Below are the electron affinity, minimum direct gap and ionisation energy of 8 films that contain bismuth, as calculated using r2SCAN+rVV10 in VASP 6.6.1. Before these calculations, all structures had been relaxed using PBEsol.

| crystal | crystal structure | film | electron affinity (eV) | minimum direct gap (eV) | ionisation energy (eV) |
|---|---|---|---|---|---|
| Bi2Se3(100) | Pnma | 11.7 Å | 4.25 | 1.32 | 5.5 |
| Al3InBi3As(010) | Cm | 11.1 Å | 4.11 | 0.88 | 4.6 |
| GaBiO3(11-20) | R3c | 11.0 Å | 3.98 | 2.75 | 6.7 |
| GaBi(110) | zinc blende | 9.0 Å | 3.96 | 0.37 | 4.2 |
| Bi2O3(001) | P-42_1c | 5.5 Å | 3.90 | 2.90 | 6.7 |
| AgBiS2(11-20) | R-3m | 8.0 Å | 3.82 | 1.05 | 4.8 |
| KBiS2(11-20) | R-3m | 6.1 Å | 3.37 | 0.97 | 4.3 |
| BaLaHfBiO6(001) | – | 9 Å, Bi at the surface | 2.33 | 3.32 | 5.5 |

At the top of the range for minimum direct gap is BaLaHfBiO6(001), with 3.32 eV. At the bottom is GaBi(110), with 0.37 eV. A larger minimum direct gap tends to go with a higher ionisation energy, although not in every case. Compare BaLaHfBiO6(001) with GaBiO3(11-20): minimum direct gap 3.32 eV against 2.75 eV, ionisation energy 5.5 eV against 6.7 eV. Here the larger minimum direct gap comes with a lower ionisation energy, contrary to the tendency. Averaged over the 3 crystals that contain oxygen, the minimum direct gap is 2.99 eV. For the others the mean is 0.92 eV.